Formation energy, Young's modulus and bulk modulus of crystals that contain platinum

SevenNet-0 calculations in SevenNet 0.13.0 gave the formation energy, Young's modulus and bulk modulus listed here for 12 crystals that contain platinum.

| crystal | structure | formation energy (eV/atom) | Young's modulus (GPa) | bulk modulus (GPa) |
|---|---|---|---|---|
| NiPtRu2 | P3m1 | 0.071 | 180.9 | 302.39 |
| Ni2Pt3Ru | C2/m | 0.010 | 158.0 | 252.75 |
| FeNiPtIr | P2/m | -0.029 | 156.4 | 251.60 |
| Co2Cu4PtRu | P4mm | 0.076 | 110.1 | 168.20 |
| Ni6Pt2Si7Ge | Pm | -0.524 | 102.9 | 151.68 |
| PtIrSi2 | P2_1/m | -0.706 | 84.1 | 149.04 |
| Co3Pt4Sn4 | P3m1 | -0.203 | 24.4 | 142.03 |
| Fe2PdPt | I4/mmm | -0.165 | 155.6 | 126.56 |
| NiPd2PtGe4 | Pm | -0.424 | 56.6 | 123.83 |
| Sr2Pt3O8 | R-3m | -1.335 | 102.6 | 122.90 |
| Zr6Ga2Pt | P-62m | -0.547 | 23.3 | 101.24 |
| PtPb3Te2Se2 | Pm | -0.388 | 31.3 | 29.39 |

Where the formation energy is higher, the bulk modulus is usually higher too. One exception is PtPb3Te2Se2 compared with PtIrSi2: a higher formation energy (-0.388 eV/atom against -0.706 eV/atom), but a lower bulk modulus (29.39 GPa against 149.04 GPa). A further exception: with -0.165 eV/atom against -0.524 eV/atom, Fe2PdPt has a higher formation energy than Ni6Pt2Si7Ge, yet a lower bulk modulus (126.56 GPa against 151.68 GPa). The formation energy averages 0.052 eV/atom among the 3 crystals that contain ruthenium and -0.480 eV/atom among the rest.